**Crystals of space group P-43m: effective hole mass and minimum direct gap**

The following table brings together 6 crystals of space group P-43m, with effective hole mass and minimum direct gap for each, as calculated with revPBE in the program FLEUR MaX-R8.1. These calculations started from structures already relaxed with PBEsol.

<table>
<tr><th>crystal</th><th>hole mass (mₑ)</th><th>minimum direct gap (eV)</th></tr>
<tr><td>Au4SO</td><td>0.3</td><td>1.167</td></tr>
<tr><td>Cu4SO</td><td>0.4</td><td>1.171</td></tr>
<tr><td>Ag4SO</td><td>0.5</td><td>0.895</td></tr>
<tr><td>TaCu3S4</td><td>0.8</td><td>2.381</td></tr>
<tr><td>Mg4HfN4</td><td>1.2</td><td>2.819</td></tr>
<tr><td>Mg4SnN4</td><td>2.4</td><td>0.884</td></tr>
</table>

Comparing the minimum direct gap with the effective hole mass reveals no obvious pattern among these crystals. A mean minimum direct gap of 1.078 eV for the 3 crystals that contain oxygen stands against 2.028 eV for all the others.